Formation energy and mean nearest-neighbour distance for a set of crystals of four elements

What follows is a table of 12 crystals of four elements with their formation energy and mean nearest-neighbour distance, each value calculated with PBE in SIESTA 5.4.2.

| crystal | structure | formation energy (eV/atom) | mean nearest-neighbour distance (Å) |
|---|---|---|---|
| Sr4Zr3HfO12 | P4/m | −3.4966 | 2.2038 |
| SrLa2Cu2O6 | I4/mmm | −2.3391 | 2.1449 |
| HfTiNbN3 | P3m1 | −1.6809 | 2.1911 |
| Ir2WMoO8 | Pmmm | −1.3925 | 1.9839 |
| NaNbCrS4 | P2/m | −1.0740 | 2.4872 |
| ZrHfCo4Si4 | C2/m | −0.7647 | 2.3733 |
| Ni2PdPtSi4 | Pm | −0.5271 | 2.3565 |
| Ni3Ir3Si2Ge | P-6 | −0.4198 | 2.3511 |
| TiMoSi2Ge2 | F222 | −0.3435 | 2.5723 |
| LuYMgOs | F-43m | −0.1728 | 3.0299 |
| V12CdHgGe2 | Fm-3 | −0.0763 | 2.4143 |
| Mg5Zn5AgAu | Pm | −0.0062 | 2.8250 |

The formation energy follows the mean nearest-neighbour distance fairly well, in the sense that crystals whose mean nearest-neighbour distance is larger mostly have a higher formation energy too. Not every pair fits, though. Sr4Zr3HfO12 has a mean nearest-neighbour distance of 2.2038 Å and Ir2WMoO8 one of 1.9839 Å, so Sr4Zr3HfO12 is the one with the larger mean nearest-neighbour distance, and still its formation energy of −3.4966 eV/atom is lower than the −1.3925 eV/atom of Ir2WMoO8.